Calculations with MACE-MPA-0 in MACE gave the change in volume per atom and distance to the site's neighbours of 16 point defects in crystals that contain silicon, which are listed here.

```
crystal,crystal structure,defect,change in volume (%),mean distance to neighbours (Å)
Si3Ge3N8,P-6,"B-doped, cell of 28 atoms",-2.46,1.62
SiGeO4,I-4,"Al-doped, +2.25% biaxial strain in the (001) plane, cell of 24 atoms",1.05,1.76
Si3N4,P6_3/m,12.5% C,2.22,1.78
LiSiBO4,I-4,"Ni-doped, cell of 35 atoms",5.31,1.83
SiC,P6_3mc,4.17% Mo,1.12,2.01
CuSi2P3,P3m1,"Ge-doped, cell of 24 atoms",1.37,2.34
Si,diamond,1.85% P,-0.51,2.36
TaSiC2,P3m1,"As-doped, cell of 36 atoms",2.23,2.41
NbNiSi,half-Heusler,"Ta-doped, cell of 24 atoms",-0.14,2.43
Si7Ge3Sn2,P3m1,4.76% P,-0.14,2.48
Si2Sn,P3m1,12.5% Al,1.25,2.63
TiSi,Pnma,25% Ta,1.00,2.64
Mg2Si,antifluorite,"Cu-doped, cell of 48 atoms",-1.08,2.67
Si2GeSn,R3m,"14.3% Sb, −2.4% biaxial strain in the (0001) plane",1.27,2.72
SiSn,Pmma,6.25% Sb,1.89,2.78
BaSi2,P6/mmm,"K-doped, cell of 36 atoms",-0.14,3.53
```

The largest change in volume per atom in the table belongs to Ni-doped LiSiBO4, at 5.31 %. The smallest change in volume per atom belongs to B-doped Si3Ge3N8, at −2.46 %. The distance to the site's neighbours varies without clear dependence on the change in volume per atom in this table.